The band gaps of 10 crystals of space group P31m are tabulated below. I obtained them from calculations with LDA, carried out in CP2K 2026.2. Structural relaxation was done separately, with r2SCAN, before the calculations reported here. Mean atomic mass is fixed by the formula, so it is not a result of these calculations.

| crystal | mean atomic mass (u) | band gap (eV) |
|---|---|---|
| Si3Ge6SnPb2 | 87.76 | 0.0 |
| YIn5N6 | 62.25 | 0.5 |
| ScIn5N6 | 58.59 | 0.7 |
| AlIn5N6 | 57.09 | 0.3 |
| In5BN6 | 55.75 | 0.2 |
| Ga3B2SbAs3N3 | 51.61 | 0.0 |
| Al6As5N | 45.88 | 0.7 |
| Al6AsN5 | 25.57 | 2.9 |
| Al5GaN6 | 24.06 | 3.9 |
| Al2GaB3N6 | 20.01 | 4.0 |

The data show an inverse link between band gap and mean atomic mass, although some crystals may not follow it. One exception is YIn5N6: its band gap is larger than that of Ga3B2SbAs3N3 (0.5 eV against 0.0 eV), yet its mean atomic mass is higher (62.25 u against 51.61 u). ScIn5N6 and In5BN6 are a second exception: ScIn5N6 has the larger band gap (0.7 eV against 0.2 eV), yet its mean atomic mass of 58.59 u is higher than the 55.75 u of In5BN6. I expect the LDA band gaps to be smaller than measured values, as is usual for this method.